Here are the calculated elastic constant C13, transverse speed of sound, Young's modulus and Poisson's ratio for 17 crystals that contain germanium, obtained with PET-MAD-S 1.6 in UPET.

```
crystal           C13 (GPa)  transverse speed of sound (km/s)  Young's modulus (GPa)  Poisson's ratio
Ge2TeSe (P4/mmm)          9                             2.508                  91.50            0.227
Ge7Te6Se (R3)            21                             1.990                  55.37            0.194
GeO2 (P3_121)            24                             2.488                  64.19            0.225
Ge3SnPb4 (R3m)           28                             1.513                  43.64            0.329
Ge5Pb3 (R3m)             29                             1.325                  33.56            0.348
Si4Ge5Sn3 (P3m1)         30                             2.767                  89.46            0.261
VGe2B (P3m1)             30                             2.359                  83.50            0.323
SiGe5 (P-3m1)            34                             2.869                  99.66            0.253
SiGeSn6 (P-4m2)          35                             2.027                  56.47            0.293
MgAg2GeSe4 (I-4)         41                             1.617                  36.30            0.372
Si3Ge4Pb2C (R3m)         46                             1.805                  51.73            0.360
MoGePbO6 (P312)          58                             2.495                 106.87            0.329
Ge3C (P-4m2)             72                             3.286                 152.98            0.253
TiTaGe2 (P4mm)           79                             2.439                 145.77            0.310
Ge3Sn3N8 (R3)            89                             3.303                 175.64            0.305
NbW2Si5Ge (I4mm)         91                             4.206                 367.24            0.165
HfAuGe (I4/mmm)          96                             1.820                 123.67            0.358
```

Of the crystals in the table, HfAuGe has the highest elastic constant C13, 96 GPa, and Ge2TeSe the lowest elastic constant C13, 9 GPa. In most cases, the crystal with the higher Young's modulus also has the higher elastic constant C13. Not every pair follows the tendency. Ge2TeSe has a higher Young's modulus than MgAg2GeSe4 (91.50 GPa against 36.30 GPa), yet its elastic constant C13 of 9 GPa is lower than the 41 GPa of MgAg2GeSe4. For the 3 crystals that contain selenium, the elastic constant C13 averages 24 GPa. The remaining crystals average 53 GPa.